Point defects in crystals that contain tellurium: computed defect formation energy and maximum gap near the Fermi level

The following table holds the defect formation energy and maximum gap near the Fermi level of 8 point defects in crystals that contain tellurium. All values come from calculations with PBEsol in GPAW 26.7.0.

| crystal | crystal structure | defect | defect formation energy (eV) | max. gap near the Fermi level (eV) |
|---|---|---|---|---|
| MgZn2Te3 | P3m1 | O interstitial, cell of 25 atoms | -1.5 | 1.22 |
| WTeSe | – | Se-on-Te antisite, sheet, cell of 36 atoms | -0.8 | 1.42 |
| AlInTeC | R3m | C vacancy, cell of 27 atoms | -0.2 | 0.75 |
| Sb4Te3Se2S | – | Te-on-Se antisite (6-fold site), sheet, cell of 20 atoms | 0.3 | 0.73 |
| Bi2Sb2Te5Se | – | Te-on-Sb antisite (next to 6 Te), sheet, cell of 20 atoms | 1.0 | 0.30 |
| BiSbTe2Se | – | Te vacancy (site 3 of 4), sheet, cell of 19 atoms | 1.4 | 0.34 |
| Ga2Tl2Te3Se | Fmm2 | Te vacancy (site 2 of 2), cell of 31 atoms | 1.9 | 0.21 |
| Mg4TeSeS2 | Cmmm | S vacancy, cell of 31 atoms | 4.1 | 0.59 |

The defect formation energy spans from -1.5 eV for the O interstitial in MgZn2Te3 to 4.1 eV for the S vacancy in Mg4TeSeS2. The table shows a tendency for the maximum gap near the Fermi level to decrease as the defect formation energy increases. The S vacancy in Mg4TeSeS2 departs from this tendency. Its defect formation energy is higher than that of the Te-on-Sb antisite in Bi2Sb2Te5Se (4.1 eV against 1.0 eV), but its maximum gap near the Fermi level is larger (0.59 eV against 0.30 eV).